What follows are calculated maximum gap near the Fermi level, change in volume per atom and distance to the site's neighbours for 20 point defects in crystals that contain aluminium. I did the calculations in VASP at the r2SCAN level.

```
crystal      crystal structure                      defect  max. gap near the Fermi level (eV)  change in volume (%)  mean distance to neighbours (Å)
Al2AsP                   P-4m2                      25% Te                                1.40                   2.7                           2.7016
AlAs               zinc blende                      25% Sn                                0.76                   7.5                           2.6771
Ba2AlSbO6                Fm-3m  Cd-doped, cell of 40 atoms                                2.34                   5.0                           2.1592
Al4GaB3P8                   Cm                    12.5% Si                                0.89                   0.4                           2.2401
AlN                   wurtzite                     12.5% C                                3.11                   2.3                           1.9546
Al2In2As3P                Fmm2                      25% Hg                                1.04                  -0.2                           2.6193
Al2GaN3                     Cm  Sc-doped, cell of 36 atoms                                3.76                   1.9                           2.0597
AlGa3Sb4                  Amm2  Te-doped, cell of 32 atoms                                0.37                   1.1                           2.7639
AlF3                      R-3c  Si-doped, cell of 32 atoms                                6.39                   1.6                           1.8806
InAlSb2                   P3m1                    11.1% Zn                                0.89                  -1.5                           2.6369
Al2O3                     C2/m  Mg-doped, cell of 30 atoms                                5.44                   1.9                           2.0507
AlGaCu2O4                P-3m1  Si-doped, cell of 32 atoms                                1.38                  -0.9                           1.8170
YSc2AlN4                    Cm   C-doped, cell of 32 atoms                                0.58                   0.8                           2.2702
ScAl3N4                  Pm-3m                       25% O                                1.96                   3.5                           2.1192
AlBiO3                     R3c                      25% Hf                                3.43                  -1.9                           2.1322
Al2Ga3As2P3                 Cm  Sn-doped, cell of 30 atoms                                1.66                   1.8                           2.5711
Ga3AlAs4                  Pmm2  Ge-doped, cell of 32 atoms                                1.01                   1.0                           2.5189
Sc5Al2N7                  C2/m                     7.14% C                                0.46                   0.8                           2.2083
ZnAl2S4                    I-4                      25% Ge                                1.77                   2.7                           2.4003
Al5GaSb6                    Cm                    6.67% Si                                0.87                   0.0                           2.6618
```

I see a general trend: a larger distance to the site's neighbours usually comes with a smaller maximum gap near the Fermi level. Compare Al2AsP with 25% Te with Sc5Al2N7 with 7.14% C. The distance to the site's neighbours of Al2AsP with 25% Te is 2.7016 Å, that of Sc5Al2N7 with 7.14% C 2.2083 Å, but the maximum gap near the Fermi level of Al2AsP with 25% Te, 1.40 eV, is larger than that of Sc5Al2N7 with 7.14% C, 0.46 eV.

Split by whether they contain oxygen, the crystals give mean maximum gaps near the Fermi level of 3.15 eV (those 4) and 1.68 eV (the rest). The maximum gap near the Fermi level ranges from 0.37 eV for Te-doped AlGa3Sb4 up to 6.39 eV for Si-doped AlF3.